Using PET-OMat-S calculations run in UPET, the elastic constant C44 and elastic constant C13 were determined for 10 crystals of space group I4/mmm. The results are shown below. Unlike the other columns, the mean atomic mass does not come from the calculations. It is fixed by the formula of each crystal.

```
crystal	C44 (GPa)	C13 (GPa)	mean atomic mass (u)
GaRe3	43.23	247.2	157.1
Ni2PdPt	109.53	165.8	104.7
ZrHf3N4	103.36	118.8	85.3
Hf4CN2	114.95	114.0	107.7
Ti2AlCu	94.32	109.0	46.6
TiGa5Cu2	31.32	80.1	65.4
TiMn2Ga5	61.71	77.2	63.3
Cu2Pb	6.24	56.6	111.4
Li2P2C	2.33	15.9	17.6
Sc2TiS4Cl2	10.70	12.1	37.4
```

At 247.2 GPa, the elastic constant C13 of GaRe3 is highest among these crystals, and at 12.1 GPa, that of Sc2TiS4Cl2 is lowest. In these crystals, a higher elastic constant C44 generally goes along with a higher elastic constant C13. The trend does not hold for every pair. For Hf4CN2 the elastic constant C44 is 114.95 GPa, higher than the 43.23 GPa of GaRe3, but the elastic constant C13 of Hf4CN2 is 114.0 GPa, which is lower than the 247.2 GPa found for GaRe3.